Listed below are the maximum gap near the Fermi level and substitution energy of 11 point defects in crystals that contain antimony, as calculated with PBE using CP2K.

```
crystal	crystal structure	defect	max. gap near the Fermi level (eV)	substitution energy (eV)
K2NbSbO6	Fm-3m	Hf-doped, cell of 40 atoms	1.30	-0.8
TaSbO5	Pm	V-doped, cell of 28 atoms	1.06	-4.9
Al2SbAs	P-4m2	S-doped, cell of 32 atoms	0.61	0.4
BiSb3Te6	–	As-doped, sheet, cell of 20 atoms	0.73	1.0
NbFeSb	half-Heusler	W-doped, cell of 24 atoms	0.37	1.9
Al3GaSbAs2P	Pm	Cd-doped, cell of 32 atoms	0.21	0.9
NaLiNbSbO6	R3	Ti-doped, cell of 40 atoms	2.47	-4.4
Al4SbAs3	Pmm2	Se-doped, cell of 32 atoms	1.04	-0.2
ZnSb2O4	P4_2/mbc	Mn-doped, cell of 28 atoms	0.77	-0.4
Al2SbP	R3m	Ge-doped, cell of 28 atoms	0.30	0.5
Al3GaSb2P2	P-4m2	S-doped, cell of 32 atoms	0.57	0.3
```

The maximum gap near the Fermi level is largest for Ti-doped NaLiNbSbO6 (2.47 eV) and smallest for Cd-doped Al3GaSbAs2P (0.21 eV). In general, a larger maximum gap near the Fermi level is accompanied by a lower substitution energy. One deviation from the trend is found when As-doped BiSb3Te6 is compared with Ge-doped Al2SbP: with a larger maximum gap near the Fermi level (0.73 eV against 0.30 eV), As-doped BiSb3Te6 nevertheless has a substitution energy that is higher (1.0 eV against 0.5 eV). The mean maximum gap near the Fermi level amounts to 1.40 eV for the 4 crystals that contain oxygen and to 0.55 eV for all other crystals in the table. V-doped TaSbO5 and Se-doped Al4SbAs3 have nearly the same maximum gap near the Fermi level (1.06 eV and 1.04 eV), but their substitution energies differ clearly (-4.9 eV and -0.2 eV).

Defect energies are reported for neutral defects, with atoms exchanged with the pure elements.